**Crystals of three elements: formation energy and density of states near the Fermi level**

The formation energy and density of states near the Fermi level given here for 8 crystals of three elements are computed values. They come from PBEsol+SOC calculations carried out with the unnamed plane-wave code.

```
crystal,structure,formation energy (eV/atom),DOS within 0.2 eV of the Fermi level (states/eV per atom)
Zr3CN2,P-3m1,-1.63,0.296
Hf3CN2,P-3m1,-1.62,0.262
Ti3CN2,P-3m1,-1.61,0.373
LiMgBi,half-Heusler,-0.28,0.250
CuSbSe2,R-3m,-0.12,0.247
MgCuBi,half-Heusler,-0.11,0.180
MgHgBi,half-Heusler,-0.06,0.701
CuSbTe2,R-3m,-0.01,0.361
```

The density of states near the Fermi level of MgHgBi is the highest in this set, at 0.701 states/eV per atom. At the other end, MgCuBi has a density of states near the Fermi level of 0.180 states/eV per atom. Knowing the density of states near the Fermi level of a crystal in this table does not help predict its formation energy. For Ti3CN2 0.373 states/eV per atom, Zr3CN2 0.296 states/eV per atom, Hf3CN2 0.262 states/eV per atom, the density of states near the Fermi level decreases monotonically. The only change along the series is one element descending its group.